Here we look at 12 crystals that contain lead. Their density and mean nearest-neighbour distance were calculated with PET-OMAD-S in UPET and are given in the table. The column with the mean atomic mass needs no calculation, since the formula fixes it.

```
crystal             structure  density (g/cm³)  mean atomic mass (u)  mean nearest-neighbour distance (Å)
Sn2Pb            antifluorite             7.49                148.21                               3.1748
AlPb                   P4/mmm             8.07                117.09                               3.1723
SnPb3Te2Se2                Cm             7.76                144.18                               2.9890
CdAuPb8                  C222            11.18                196.70                               2.9618
CdPbTe2                 P-4m2             5.95                143.70                               2.9035
ZrPbS                  P4/nmm             8.56                110.16                               2.6687
HfPbS3       cubic perovskite             6.81                 96.37                               2.6521
Cd2PbO4                  Pbam             8.77                 70.86                               2.2117
MoPbO3       cubic perovskite             9.27                 70.23                               2.1534
ZrTiSnPbO6               Imm2             7.00                 56.10                               2.0240
PbTiO3                    R3m             8.17                 60.61                               1.9906
Ti2SiPbO8                P3m1             2.62                 38.25                               1.7406
```

The mean nearest-neighbour distance spans from 1.7406 Å for Ti2SiPbO8 to 3.1748 Å for Sn2Pb. Crystals with a larger mean nearest-neighbour distance mostly have a higher mean atomic mass as well. The tendency does not hold everywhere. Compare AlPb and CdAuPb8: the mean nearest-neighbour distance is 3.1723 Å for AlPb and 2.9618 Å for CdAuPb8, while the mean atomic mass is 117.09 u for AlPb and 196.70 u for CdAuPb8, so the mean atomic mass of AlPb is lower.